For this report, 18 crystals of space group Pm that contain sulfur were studied. Their volume per atom and density, as calculated with PET-MAD-S 1.6 in UPET, are shown in the table. Unlike the other columns, the mean atomic mass was not calculated in the runs but simply worked out from the formula.

\begin{tabular}{lrrr}
\hline
crystal & volume per atom (Å³) & mean atomic mass (u) & density (g/cm³) \\
\hline
InCuSeS & 22.80 & 72 & 5.3 \\
Mg4Te2SeS & 28.75 & 58 & 3.3 \\
Y2Tl2S3O & 24.71 & 87 & 5.9 \\
Ge2TeS & 26.75 & 76 & 4.7 \\
TiNb2MoS8 & 19.06 & 49 & 4.3 \\
Cu4AgAs3S4 & 19.43 & 60 & 5.1 \\
Pb2TeS & 33.05 & 144 & 7.2 \\
Zn3Cd3Te4S2 & 28.40 & 92 & 5.4 \\
Cd4SeS3 & 26.17 & 78 & 5.0 \\
CuAg3Sb4S8 & 23.16 & 71 & 5.1 \\
ZnHg3SeS3 & 25.22 & 105 & 6.9 \\
Zn8TeSe2S5 & 21.40 & 61 & 4.7 \\
Cu6MoSnS8 & 18.78 & 53 & 4.7 \\
Ta3VS10 & 23.38 & 65 & 4.6 \\
CuSbS2O8 & 12.93 & 31 & 4.0 \\
Sn2TeS & 30.08 & 99 & 5.5 \\
Zn2Hg2Te2SeS & 27.92 & 112 & 6.7 \\
Cd8Se3S5 & 26.58 & 81 & 5.1 \\
\hline
\end{tabular}

Crystals with a higher mean atomic mass mostly have a larger volume per atom as well, although this is a tendency and not a strict rule. An exception is Y2Tl2S3O: its mean atomic mass is higher than that of Mg4Te2SeS (87 u against 58 u), yet its volume per atom is smaller (24.71 Å³ against 28.75 Å³).